Calculated minimum direct gaps for crystals that contain sulfur

For 6 crystals that contain sulfur I calculated the minimum direct gaps with PBE+D3(BJ), using GPAW 26.7.0. The results are in the table. I did not relax the structures with the method used for these numbers. They were relaxed with LDA first. I did not calculate the mean atomic mass. It is fixed by the formula of each crystal.

\begin{tabular}{lrrr}
\hline
crystal & structure & minimum direct gap (eV) & mean atomic mass (u) \\
\hline
SiS2 & I-42d & 2.9 & 30.7 \\
ZnCdHgS3 & Imm2 & 0.8 & 79.1 \\
MgS & P6\_3mc & 3.6 & 28.2 \\
Mg4TeSe2S & Amm2 & 1.9 & 51.9 \\
ZnS & P6\_3mc & 2.4 & 48.7 \\
Zn4TeSe2S & Amm2 & 0.8 & 72.4 \\
\hline
\end{tabular}

Mean minimum direct gap: 1.3 eV for the 3 crystals that contain zinc, 2.8 eV for the others. As a rule in this table, a larger minimum direct gap goes together with a lower mean atomic mass.